# Computed lattice parameter a and lattice parameter b for crystals of space group Pmm2 that contain hydrogen

Using PBE in GPAW 26.7.0, we calculated the lattice parameter a and lattice parameter b of 9 crystals of space group Pmm2 that contain hydrogen, and the results are listed below. For mean atomic mass, the formula is all that is needed, so this column is not a calculated property.

| crystal | a (Å) | b (Å) | mean atomic mass (u) |
|---|---|---|---|
| ZrHClO | 3.0937 | 3.309 | 35.92 |
| BaTiH2Se2 | 3.6997 | 3.881 | 57.53 |
| HfHClO | 3.0220 | 3.405 | 57.74 |
| BaTiH2S2 | 3.6094 | 3.680 | 41.89 |
| BaTiTe2H2 | 3.8361 | 4.192 | 73.74 |
| ZrHfH2 | 3.2093 | 3.219 | 67.93 |
| TiHClO | 3.0402 | 3.084 | 25.08 |
| ZrTiH2 | 3.0837 | 3.108 | 35.28 |
| SnHClO | 3.5181 | 3.844 | 42.79 |

A larger lattice parameter a mostly comes with a larger lattice parameter b in this table, though not in every case. Counterexample: ZrHfH2, lattice parameter a 3.2093 Å, lattice parameter b 3.219 Å, against HfHClO, lattice parameter a 3.0220 Å, lattice parameter b 3.405 Å. The lattice parameter a is larger for ZrHfH2, the lattice parameter b smaller. With one element replaced by its heavier group neighbour at each step, the lattice parameter b climbs throughout: TiHClO 3.084 Å, ZrHClO 3.309 Å, HfHClO 3.405 Å. For lattice parameter b, the extremes are BaTiTe2H2 (4.192 Å), with the largest value, and TiHClO (3.084 Å), with the smallest value. A mean lattice parameter b of 3.918 Å applies to the 3 crystals that contain barium, against 3.328 Å for all other entries.